## Films with (11-20) faces and their calculated electron affinity, ionisation energy and band gap

We collect here the electron affinity, ionisation energy and band gap of 17 films with (11-20) faces. Each value was computed with PBE using VASP 6.6.1. All calculations start from structures that had been relaxed with PBEsol.

```
crystal            crystal structure    film  electron affinity (eV)  ionisation energy (eV)  band gap (eV)
BN(11-20)                   wurtzite   6.4 Å                   2.860                   6.466            3.6
AlBN2(11-20)                    P3m1  10.0 Å                   2.459                   4.984            2.5
MgO2(11-20)                     R-3m   6.3 Å                   2.334                   4.739            2.4
NaBiS2(11-20)                   R-3m   4.0 Å                   2.502                   4.834            2.3
Cd2SeS(11-20)                   P3m1   4.2 Å                   3.694                   5.976            2.3
Al2CS(11-20)                    P3m1   6.9 Å                   3.318                   4.885            1.6
CdPbTeSe(11-20)                  R3m   4.3 Å                   3.501                   5.013            1.5
BeGeAs2(11-20)                  P3m1   3.8 Å                   4.123                   5.550            1.4
CdHg2S3(11-20)                  P3m1   6.2 Å                   4.435                   5.595            1.2
ZnSiN2(11-20)                   P3m1   4.6 Å                   4.394                   5.536            1.1
Al2GaAs3(11-20)                 P3m1   8.0 Å                   4.162                   5.223            1.1
CdSiN2(11-20)                    R3m   6.3 Å                   4.494                   5.226            0.7
SrMg2Bi2(11-20)                P-3m1   9.6 Å                   3.317                   4.005            0.7
Al2GaP3(11-20)                  P3m1   5.8 Å                   5.124                   5.581            0.5
AlInTeC(11-20)                   R3m   7.1 Å                   4.146                   4.582            0.4
Al3AsP2(11-20)                  P3m1   5.9 Å                   5.138                   5.476            0.3
Hf2NiPtGe2(11-20)                R3m   4.2 Å                   3.797                   4.051            0.3
```

The data show a tendency for the band gap and the electron affinity to move in opposite directions. A crystal with a larger band gap mostly has a smaller electron affinity. The trend does not hold for CdHg2S3(11-20) relative to Hf2NiPtGe2(11-20). The band gap is larger for CdHg2S3(11-20) (1.2 eV) than for Hf2NiPtGe2(11-20) (0.3 eV). The electron affinity of CdHg2S3(11-20) (4.435 eV) is nonetheless larger than that of Hf2NiPtGe2(11-20) (3.797 eV).